### Density of states near the Fermi level and maximum shift of a host atom in point defects in crystals that contain gallium, calculated values

Calculated data: density of states near the Fermi level and maximum shift of a host atom of 9 point defects in crystals that contain gallium. Method: PBEsol. Program: GPAW.

| crystal | crystal structure | defect | DOS within 0.4 eV of the Fermi level (states/eV per atom) | max. shift of a host atom (Å) |
|---|---|---|---|---|
| Ga13C2 | R-3m | H interstitial, cell of 31 atoms | 0.207 | 1.3 |
| Ga2InAu2 | P6_3/mmc | Au vacancy, cell of 29 atoms | 0.362 | 0.3 |
| Hf6Ga2Fe | P-62m | Ga-on-Hf antisite (13-fold site), cell of 27 atoms | 0.916 | 0.1 |
| Nb3Ga2 | P4/mbm | Ga vacancy, cell of 29 atoms | 0.557 | 0.1 |
| TiGa3 | Cu3Au type | Ti-on-Ga antisite, cell of 32 atoms | 0.519 | 0.1 |
| Ga2Cu | P4/mmm | Cu vacancy, cell of 23 atoms | 0.292 | 0.1 |
| NaGa4 | I4/mmm | B interstitial, cell of 26 atoms | 0.278 | 0.6 |
| SrGa2 | P6/mmm | Ga vacancy, cell of 23 atoms | 0.487 | 0.0 |
| Li2Ga2SiGe | P-4m2 | Ge-on-Ga antisite, cell of 24 atoms | 0.181 | 0.0 |

The maximum shift of a host atom does not follow the density of states near the Fermi level in any clear way in these data. The Ga-on-Hf antisite in Hf6Ga2Fe has the highest density of states near the Fermi level in the table, 0.916 states/eV per atom. The Ge-on-Ga antisite in Li2Ga2SiGe has the lowest density of states near the Fermi level, 0.181 states/eV per atom.